## A computational survey of minimum direct gap, ionisation energy and electron affinity in films that contain germanium

Here I report calculated minimum direct gap, ionisation energy and electron affinity for 10 films that contain germanium. All values come from LDA calculations carried out in VASP 6.6.1. The geometries come from an earlier relaxation with PBEsol, not from the method used for the properties.

| crystal | crystal structure | film | minimum direct gap (eV) | ionisation energy (eV) | electron affinity (eV) |
|---|---|---|---|---|---|
| SiGe(110) | zinc blende | 11.8 Å, H-capped | 0.89 | 4.6 | 3.701 |
| Si2Ge(100) | C2/m | 17.5 Å, H-capped | 0.75 | 4.6 | 3.957 |
| Ge2BiSbTe5(010) | Cm | 12.1 Å | 0.49 | 4.8 | 4.294 |
| SiGe3(10-11) | R-3m | 6.8 Å, H-capped | 1.18 | 4.9 | 3.676 |
| Si2GeC(100) | Pmn2_1 | 9.7 Å | 0.49 | 5.1 | 4.757 |
| SiGe2Sn(11-20) | R3m | 4.1 Å, H-capped | 1.93 | 5.1 | 3.322 |
| Ge2SnSe3(010) | Cm | 4.0 Å | 1.37 | 5.1 | 4.109 |
| Si3Ge2C(11-20) | P3m1 | 3.6 Å | 0.70 | 5.1 | 4.590 |
| CdGeAs2(110) | I-42d | 6.3 Å | 0.44 | 5.3 | 4.976 |
| ZnGeN2(11-20) | R3m | 6.4 Å | 0.80 | 5.9 | 5.144 |

The minimum direct gap ranges from 0.44 eV for CdGeAs2(110) to 1.93 eV for SiGe2Sn(11-20). A larger electron affinity mostly goes along with a smaller minimum direct gap in this set. An exception is found for ZnGeN2(11-20) and Ge2BiSbTe5(010): the electron affinity of ZnGeN2(11-20) is larger (5.144 eV against 4.294 eV), yet its minimum direct gap is larger (0.80 eV against 0.49 eV).